Computed maximum shift of a host atom and outward shift of the neighbours for calcium vacancies

We calculated the maximum shift of a host atom and outward shift of the neighbours of 9 calcium vacancies with SevenNet-0, using SevenNet, and collect the results here.

```
crystal,crystal structure,defect,max. shift of a host atom (Å),mean outward shift of neighbours (Å)
CaHfO2F2,R3m,"Ca vacancy, cell of 23 atoms",0.16,0.12
SrCaF4,P4/mmm,"Ca vacancy, cell of 47 atoms",0.32,0.32
CaTe,rock salt,"Ca vacancy, cell of 31 atoms",0.07,0.07
CaMg4O5,R-3m,"Ca vacancy, cell of 39 atoms",0.11,0.10
Ca2BrN,R-3m,"Ca vacancy, +2.25% biaxial strain in the (0001) plane, cell of 27 atoms",0.28,0.28
CaIn2O4,spinel,"Ca vacancy, cell of 27 atoms",0.08,0.08
CaF2,Pnma,"Ca vacancy, cell of 23 atoms",0.40,0.18
CaB6,Pm-3m,"Ca vacancy, cell of 55 atoms",0.01,0.01
Ca6SiBiN2,Fm-3m,"Ca vacancy, cell of 39 atoms",0.16,0.15
```

The outward shift of the neighbours is largest for the Ca vacancy in SrCaF4, with 0.32 Å, and smallest for the Ca vacancy in CaB6, with 0.01 Å. Crystals with a larger outward shift of the neighbours mostly have a larger maximum shift of a host atom as well, though the trend is not strict. Compare the Ca vacancy in SrCaF4 and the Ca vacancy in CaF2. The outward shift of the neighbours is larger for the Ca vacancy in SrCaF4 (0.32 Å against 0.18 Å), but the maximum shift of a host atom of the Ca vacancy in SrCaF4 is smaller (0.32 Å against 0.40 Å), contrary to the trend. The 3 crystals that contain fluorine have a mean outward shift of the neighbours of 0.21 Å, and the others one of 0.12 Å.